**Calculated density and band gap for crystals that contain tellurium**

Calculated with r2SCAN in the unnamed plane-wave code: density and band gap of 8 crystals that contain tellurium.

| crystal | structure | density (g/cm³) | band gap (eV) |
|---|---|---|---|
| PdTe | NiAs type | 8.93 | 0.0 |
| Hg6TeS5 | C2 | 7.52 | 0.0 |
| SiTe2 | CdI2 type | 5.31 | 0.0 |
| Sr2NiTeO6 | C2/m | 5.19 | 1.5 |
| Sr6TeCN2 | P4/mmm | 4.45 | 0.4 |
| CsTe2Se6 | R-3m | 4.44 | 0.0 |
| NaGaTe2 | I-42d | 4.26 | 2.0 |
| Mg4TeS3 | Cm | 2.65 | 2.5 |

The table shows a tendency: a higher density goes mostly with a smaller band gap. Against the trend, Sr2NiTeO6 has a higher density than CsTe2Se6, 5.19 g/cm³ against 4.44 g/cm³, and a band gap that is larger, 1.5 eV against 0.0 eV.